**Crystals of space group P-6m2, with calculated mean nearest-neighbour distance and formation energy**

The table below gives mean nearest-neighbour distance and formation energy for 11 crystals of space group P-6m2, calculated with PBEsol using VASP 6.6.1. Unlike the other columns, the mean atomic mass does not come from the calculations but from the formula of each crystal.

```
crystal    mean atomic mass (u)  mean nearest-neighbour distance (Å)  formation energy (eV/atom)
Ni2SnBi                   111.3                                 2.56                     -0.1830
BiSbSe4                   107.8                                 2.89                     -0.0226
TaW2N3                     98.4                                 2.19                     -0.6301
Cd4CuAs3                   92.2                                 2.73                      0.1367
La2Y2Si3                   77.1                                 2.76                     -0.3576
CrW2MoN4                   71.5                                 2.12                     -0.5799
LiSc4Pb                    65.7                                 2.96                     -0.0851
SrCaPt2O6                  61.4                                 2.15                     -1.4928
Ca2Cu2AsP                  52.2                                 2.58                     -0.8531
MgMoN2                     37.1                                 2.10                     -0.6315
CaMg4Sc                    30.4                                 3.10                     -0.0215
```

- The formation energy ranges from -1.4928 eV/atom for SrCaPt2O6 to 0.1367 eV/atom for Cd4CuAs3.
- Across the table, a larger mean nearest-neighbour distance tends to go with a higher formation energy.
- LiSc4Pb and Cd4CuAs3 go against this tendency. LiSc4Pb has the larger mean nearest-neighbour distance of the two (2.96 Å against 2.73 Å), yet its formation energy (-0.0851 eV/atom) is lower than that of Cd4CuAs3 (0.1367 eV/atom).